# Results for crystals of space group R3m: maximum atomic spin moments

For 13 crystals of space group R3m, the maximum atomic spin moments were computed at the PBEsol level in GPAW and are listed here. The structures used here had been relaxed beforehand with PBE. The column for mean atomic mass came from the formula alone, not from the calculations.

| crystal | mean atomic mass (u) | max. spin moment of an atom (μB) |
|---|---|---|
| Li2MnCo3O8 | 26.7 | 3.00 |
| Li2FeCo3O8 | 26.8 | 3.48 |
| Li2Co3NiO8 | 27.0 | 1.46 |
| CaZnFe4O8 | 32.6 | 3.41 |
| Ga2NiO4 | 37.4 | 1.43 |
| CaFe4HgO8 | 42.3 | 3.47 |
| K2MoBr3Cl3 | 57.8 | 1.60 |
| MnCdS2 | 57.9 | 4.21 |
| K2RuBr3Cl3 | 58.4 | 1.39 |
| Nb3Mn3Al2 | 62.2 | 1.76 |
| BiFeO3 | 62.6 | 3.68 |
| Cs2MoBr3Cl3 | 78.6 | 1.59 |
| Ta3NbCo8 | 92.3 | 0.25 |

In this table, the mean atomic mass and the maximum atomic spin moment showed no clear relation to each other. A similar mean atomic mass did not mean a similar maximum atomic spin moment: MnCdS2 had 57.9 u and 4.21 μB, K2RuBr3Cl3 had 58.4 u and 1.39 μB.